## Table of formation energy and effective electron mass: crystals that contain selenium

Using the unnamed code and PBE, the formation energy and effective electron mass were calculated for 8 crystals that contain selenium. The results are tabulated below.

```
crystal         structure  formation energy (eV/atom)  electron mass (mₑ)
Zn3HgTe2SeS            Cm                      −0.456               0.049
Cd10Te8SeS             Cm                      −0.477               0.049
Zn6Te2SeS3           P31m                      −0.624               0.132
Zn3Cd2Se2S3            Cm                      −0.710               0.114
Mg3ZnCd2Hg2Se8         Cm                      −0.758               0.090
Mg3CdHgSe5           Imm2                      −0.914               0.131
BaCdSeO                Pm                      −1.526               0.249
NaLuSeS            I4_1md                      −1.680               0.373
```

- In general, the effective electron mass falls as the formation energy rises, though not in every case.
- A case that does not fit is the comparison of Zn6Te2SeS3 (formation energy −0.624 eV/atom, effective electron mass 0.132 mₑ) with Mg3ZnCd2Hg2Se8 (formation energy −0.758 eV/atom, effective electron mass 0.090 mₑ), where the higher formation energy is accompanied by a larger effective electron mass.
- For the 3 entries that contain tellurium, the formation energy averages −0.519 eV/atom. The corresponding mean for the other entries is −1.118 eV/atom.